## Lattice parameter a and longitudinal speed of sound of crystals of space group P-43m that contain antimony

We calculated the lattice parameter a and longitudinal speed of sound of 15 crystals of space group P-43m that contain antimony with PBEsol, using the unnamed plane-wave code. The table collects the results.

| crystal | a (Å) | longitudinal speed of sound (km/s) |
|---|---|---|
| Ti4Co4SbAs3 | 5.613 | 6.382 |
| Ti4Co4Sb3As | 5.753 | 6.027 |
| V4Fe4BiSb3 | 5.755 | 5.308 |
| Ga4SbAs3 | 5.777 | 4.608 |
| V4Fe4Bi3Sb | 5.823 | 4.550 |
| ZrTi3Co4Sb4 | 5.874 | 5.802 |
| Zr3TiCo4Sb4 | 5.976 | 5.690 |
| Ga4Sb3As | 6.002 | 4.220 |
| Lu3YNi4Sb4 | 6.201 | 4.578 |
| LuY3Ni4Sb4 | 6.248 | 4.871 |
| Sc4Pd3PtSb4 | 6.297 | 4.852 |
| Sc4PdPt3Sb4 | 6.307 | 4.682 |
| In7Au4Sb | 6.574 | 3.084 |
| La4Pt4BiSb3 | 6.790 | 3.698 |
| La4Pt4Bi3Sb | 6.841 | 3.574 |

The lattice parameter a ranges from 5.613 Å for Ti4Co4SbAs3 up to 6.841 Å for La4Pt4Bi3Sb. Crystals with a larger lattice parameter a mostly have a lower longitudinal speed of sound. V4Fe4Bi3Sb and LuY3Ni4Sb4 are one counterexample. The lattice parameter a of LuY3Ni4Sb4 (6.248 Å) is larger than that of V4Fe4Bi3Sb (5.823 Å), but the longitudinal speed of sound of LuY3Ni4Sb4 (4.871 km/s) is higher than that of V4Fe4Bi3Sb (4.550 km/s). Zr3TiCo4Sb4 and Ga4Sb3As have nearly the same lattice parameter a, 5.976 Å and 6.002 Å, but clearly different longitudinal speeds of sound: 5.690 km/s against 4.220 km/s. The 4 crystals that contain platinum have a mean lattice parameter a of 6.559 Å. The others average 5.963 Å.